## Calculated maximum shift of a host atom and outward shift of the neighbours for potassium vacancies

Here we look at 11 potassium vacancies. Their maximum shift of a host atom and outward shift of the neighbours were calculated with PET-OMat-S, using UPET 0.3.1, and are given in the table.

| crystal | crystal structure | defect | max. shift of a host atom (Å) | mean outward shift of neighbours (Å) |
|---|---|---|---|---|
| KPb2 | cubic Laves | K vacancy, cell of 23 atoms | 0.14 | −0.05 |
| RbKSn2O3 | R-3m | K vacancy, cell of 27 atoms | 0.17 | 0.17 |
| KZnP | P6_3/mmc | K vacancy, −1% biaxial strain in the (0001) plane, cell of 23 atoms | 0.08 | 0.01 |
| K2PdCl4 | P4/mmm | K vacancy, +0.75% biaxial strain in the (001) plane, cell of 27 atoms | 0.13 | 0.10 |
| KCl | rock salt | K vacancy, cell of 31 atoms | 0.10 | 0.09 |
| KNiPS4 | P4_2/mnm | K vacancy, cell of 27 atoms | 0.06 | 0.03 |
| KTaO3 | cubic perovskite | K vacancy, cell of 34 atoms | 0.03 | 0.02 |
| K2GeAs2 | Ibam | K vacancy, cell of 29 atoms | 0.36 | 0.02 |
| KLaO2 | R-3m | K vacancy, cell of 27 atoms | 0.11 | 0.11 |
| K3Sb | Fm-3m | K vacancy (next to 4 K and 4 Sb), cell of 31 atoms | 1.11 | −0.53 |
| K3Ca2SbO6 | Fddd | K vacancy (site 2 of 2), cell of 23 atoms | 0.21 | 0.05 |

In this table we could not see any clear relation between the outward shift of the neighbours and the maximum shift of a host atom. Of all the crystals in the table, the K vacancy in K3Sb has the largest maximum shift of a host atom (1.11 Å) and the K vacancy in KTaO3 the smallest (0.03 Å).